# Maximum atomic spin moment and gap between filled and empty levels of point defects in crystals that contain titanium

Below are maximum atomic spin moment and gap between filled and empty levels for 15 point defects in crystals that contain titanium. They come from calculations with SCAN, carried out in VASP 6.6.1. The crystal structures had been relaxed with PBEsol before these calculations.

```
crystal,crystal structure,defect,max. spin moment of an atom (μB),gap between filled and empty levels (eV)
Ba2TiSnO6,Fm-3m,"Ba vacancy, cell of 29 atoms",0.14,0.000
Ba2HfTiO6,Fm-3m,"Ba vacancy, cell of 29 atoms",0.14,0.000
TiGeO3,–,"Al-doped, sheet, cell of 30 atoms",0.16,0.000
MgTiB2O6,R-3,"Mg-on-Ti antisite, cell of 40 atoms",0.18,0.000
Sr2TiO4,I4/mmm,"Bi-doped, cell of 35 atoms",0.23,0.546
ZrHfTi2O8,Pm,"Sb-doped, cell of 24 atoms",0.24,0.839
BaTiB2O6,R-3,"Sb-doped, cell of 40 atoms",0.31,0.370
TiSi6C7,R3m,4.76% B,0.34,0.680
SrTiO3,I4/mcm,16.7% Br,0.46,0.000
Hf3TiO8,I-42m,"F interstitial, cell of 25 atoms",0.47,1.795
TiSiO4,P2/c,12.5% N,0.59,1.402
HfTiO4,P2_12_12,"Hf vacancy, cell of 23 atoms",0.64,0.031
MgTiO3,R-3,"Cu-doped, cell of 40 atoms",0.67,0.000
HfTi3O8,P2,"Ti vacancy (site 1 of 3), cell of 23 atoms",0.68,0.061
BaSrTi2O6,Pm,25% V,0.84,0.000
```

Knowing the gap between filled and empty levels of a crystal here says little about its maximum atomic spin moment.